# Table of maximum atomic orbital moment, density of states near the Fermi level and net spin moment per atom for crystals that contain barium

I calculated the maximum atomic orbital moment, density of states near the Fermi level and net spin moment per atom of 7 crystals that contain barium with PBEsol+SOC in VASP 6.6.1, and the table below lists the results. Before these calculations I relaxed the structures with PBEsol. The mean atomic mass is not a result of the calculations. It follows directly from the formula.

| crystal | mean atomic mass (u) | max. orbital moment of an atom (μB) | DOS within 0.2 eV of the Fermi level (states/eV per atom) | net moment per atom (μB) |
|---|---|---|---|---|
| BaMn2Al2 (I4/mmm) | 60 | 0.007 | 1.32 | 0.00 |
| Ba2SrRuS6 (R-3) | 66 | 0.009 | 0.97 | 0.27 |
| Ba2SrRuSe6 (R-3) | 94 | 0.061 | 0.83 | 0.20 |
| BaMn2In2 (I4/mmm) | 95 | 0.003 | 1.07 | 0.00 |
| BaMn2Pb2 (I4/mmm) | 132 | 0.077 | 0.41 | 0.00 |
| Ba2SrRuO6 (R-3) | 56 | 0.083 | 0.55 | 0.20 |
| BaMn2Sn2 (I4/mmm) | 97 | 0.029 | 0.41 | 0.00 |

I see the maximum atomic orbital moment and the density of states near the Fermi level moving in opposite directions in most cases: a crystal with a larger maximum atomic orbital moment usually has a lower density of states near the Fermi level. Compare Ba2SrRuO6 with BaMn2Sn2: the first has the larger maximum atomic orbital moment (0.083 μB against 0.029 μB) and still the higher density of states near the Fermi level (0.55 states/eV per atom against 0.41 states/eV per atom). The density of states near the Fermi level along Ba2SrRuO6 0.55 states/eV per atom, Ba2SrRuS6 0.97 states/eV per atom, Ba2SrRuSe6 0.83 states/eV per atom goes up at some steps and down at others.